PBE+D3(BJ) calculations in VASP gave the lattice parameter a and shear modulus listed here for 10 crystals of space group Pmmn.

```
crystal,a (Å),shear modulus (GPa)
GaSBr,3.542,20
ZrIN,3.734,27
ZrBrN,3.603,28
TiPBr,3.504,30
ZrNCl,3.529,31
AlIO,3.503,32
V2O5,3.551,34
AlClO,3.149,34
AlHO2,2.895,52
AlOF,2.863,56
```

- Where the lattice parameter a is larger, the shear modulus tends to be lower.
- Compare V2O5 and TiPBr: the lattice parameter a is 3.551 Å against 3.504 Å, so larger for V2O5, but the shear modulus of V2O5, 34 GPa, is higher than the 30 GPa of TiPBr.
- The shear modulus ranges from 20 GPa for GaSBr to 56 GPa for AlOF.